**Computed density, formation energy, shear modulus and bulk modulus across crystals that contain selenium**

Below you'll find density, formation energy, shear modulus and bulk modulus of 13 crystals that contain selenium, as calculated with PET-MAD-S 1.6 in UPET.

```
crystal             density (g/cm³)  formation energy (eV/atom)  shear modulus (GPa)  bulk modulus (GPa)
Nb2GeSe (Imm2)                  7.9                       -0.61                   88              150.60
AlGaSe3 (C2/m)                  4.9                       -0.78                   33               64.21
Ga2Au2SeS3 (Pm)                 7.7                       -0.25                   32               73.81
SrSnSe2 (Fd-3m)                 5.1                       -1.36                   29               47.61
Zn6Te4SeS (C2)                  5.4                       -0.68                   26               52.21
Al3InCd2Se8 (C2)                4.7                       -0.92                   20               36.06
NaLaTeSe (R3m)                  4.9                       -1.86                   20               31.71
AlGaAg2Se4 (I-4)                5.3                       -0.64                   18               53.74
Mg5Cd5Se8S2 (Cm)                4.3                       -1.14                   17               49.95
Cd6Se5S (P3m1)                  5.4                       -0.77                   16               50.18
LiZnPSe4 (I-4)                  4.0                       -0.63                   16               28.04
Cd3HgTe2Se2 (P3m1)              6.1                       -0.55                   13               41.56
NaAlSeS (R3m)                   2.6                       -1.14                   11               31.00
```

The highest density in the table belongs to Nb2GeSe at 7.9 g/cm³, and the lowest to NaAlSeS at 2.6 g/cm³. Mostly, the crystals with a higher density also show a higher bulk modulus. Compare Cd3HgTe2Se2 with AlGaSe3: Cd3HgTe2Se2 has the higher density, 6.1 g/cm³ against 4.9 g/cm³, while its bulk modulus of 41.56 GPa is lower than the 64.21 GPa of AlGaSe3. Averaged over the 4 crystals that contain aluminium, the density is 4.4 g/cm³, compared with 5.6 g/cm³ for the rest.